## Computed change in volume per atom and distance to the site's neighbours for a set of point defects in crystals that contain oxygen

Here we look at 10 point defects in crystals that contain oxygen. Their change in volume per atom and distance to the site's neighbours, as listed below, are results of calculations with TPSS, performed in VASP.

| crystal | crystal structure | defect | change in volume (%) | mean distance to neighbours (Å) |
|---|---|---|---|---|
| CuBiTeO | P4/nmm | Pt-doped, cell of 32 atoms | 0.47 | 2.75 |
| IrRu3O8 | Pmmm | 12.5% N | 0.01 | 1.94 |
| Al2RuBiO6 | R3 | 12.5% Mn | 0.40 | 1.97 |
| SrTiO3 | cubic perovskite | Lu-doped, cell of 40 atoms | −1.12 | 2.68 |
| HfO2 | I4_1/amd | Sc-doped, cell of 30 atoms | 0.20 | 2.12 |
| Si2GeSnO8 | Immm | Ta-doped, cell of 48 atoms | 0.26 | 2.00 |
| PtRu3O8 | Cmmm | 12.5% N | 0.22 | 1.93 |
| ZrGeO4 | F222 | 25% P, +1.5% biaxial strain in the (110) plane | 10.14 | 2.62 |
| LuScTi2O7 | C2 | 25% V | −0.68 | 1.83 |
| SrCu2O2 | I4_1/amd | 25% N | 0.86 | 1.82 |

Among these crystals, the distance to the site's neighbours is largest for Pt-doped CuBiTeO and smallest for SrCu2O2 with 25% N, with values of 2.75 Å and 1.82 Å respectively. The distance to the site's neighbours does not follow the change in volume per atom in any clear way here.